This table covers 20 crystals of space group P4/mmm. The columns give volume per atom, minimum direct gap and density, calculated with PBEsol using VASP. The mean atomic mass comes directly from the formula, not from the calculations.

```
crystal	volume per atom (Å³)	minimum direct gap (eV)	density (g/cm³)	mean atomic mass (u)
K2HF	19.883	3.917	2.050	25
MgZrAl2O6	9.503	2.652	4.639	27
LiGaO2	8.354	1.123	5.399	27
K2NiCl4	27.836	0.655	2.375	40
KYSn2O6	13.038	2.231	5.877	46
BaZrGa2O6	11.246	2.225	6.851	46
Ba2NbAlO6	12.796	0.749	6.366	49
Lu2MgTiO6	10.987	2.458	7.831	52
Ba3HfTi2O9	13.247	1.907	6.938	55
Ba2CeTiO6	14.846	2.102	6.248	56
LuSc2BiO6	12.736	1.296	7.430	57
CsLaSn2O6	13.877	1.392	7.242	61
SrHf2ZnO6	13.429	0.535	7.493	61
Ba4Zr2HfSnO12	14.469	3.324	7.006	61
Y8Te3SO8	18.079	1.536	5.759	63
Ba2YTaO6	14.960	2.436	7.109	64
CsRbPb2F6	21.979	2.687	5.642	75
RbAg3IBrCl2	26.892	2.029	5.301	86
NaTlI2	33.602	2.324	5.945	120
InTlI2	34.908	1.270	6.814	143
```

For the minimum direct gap, SrHf2ZnO6 marks the low end of the table and K2HF the high end. Between the density and the minimum direct gap, this table shows no clear connection. Ba3HfTi2O9 and Ba4Zr2HfSnO12 have nearly the same density, 6.938 g/cm³ and 7.006 g/cm³. Their minimum direct gap differs clearly: 1.907 eV against 3.324 eV. Averaged over the 3 crystals that contain zirconium, the minimum direct gap is 2.734 eV. The remaining crystals give 1.803 eV.